The density of states near the Fermi level and work function of some films with (010) faces

The table lists the density of states near the Fermi level and work function of 11 films with (010) faces. All values were calculated with PBEsol in VASP 6.6.1.

\begin{tabular}{lrrrr}
\hline
crystal & crystal structure & film & DOS within 0.2 eV of the Fermi level (states/eV per atom) & work function (eV) \\
\hline
TiTaMo2(010) & Imm2 & 6.7 Å & 1.2 & 4.68 \\
InPb(010) & C2/m & 3.4 Å & 0.6 & 3.95 \\
InAgSn(010) & Amm2 & 3.5 Å & 0.6 & 4.09 \\
HfTiW2O8(010) & Cmmm & 6.9 Å & 0.6 & 5.13 \\
W3Si5Ge(010) & Fmm2 & 20.5 Å & 0.4 & 4.42 \\
Ni2PdIrSi4(010) & – & 12 Å, Ir at the surface & 0.4 & 4.80 \\
Ag2Pd3Sn(010) & C2/m & 8.3 Å & 0.4 & 4.68 \\
Zr2HfN3(010) & C2/m & 9.6 Å & 0.3 & 3.08 \\
TaAgW3(010) & Cm & 4.6 Å & 1.1 & 4.64 \\
Zr3Ru2MoSi3(010) & Amm2 & 17.7 Å & 0.5 & 4.01 \\
ZrTe(010) & Pnma & 3.7 Å & 1.1 & 3.92 \\
\hline
\end{tabular}

HfTiW2O8(010) has the largest work function in the table, at 5.13 eV. Zr2HfN3(010) has the smallest work function, at 3.08 eV. Looking at the density of states near the Fermi level and the work function together, we find no clear relation between them. 3 crystals in the table contain zirconium. Their mean work function is 3.67 eV. The other crystals have a mean work function of 4.55 eV.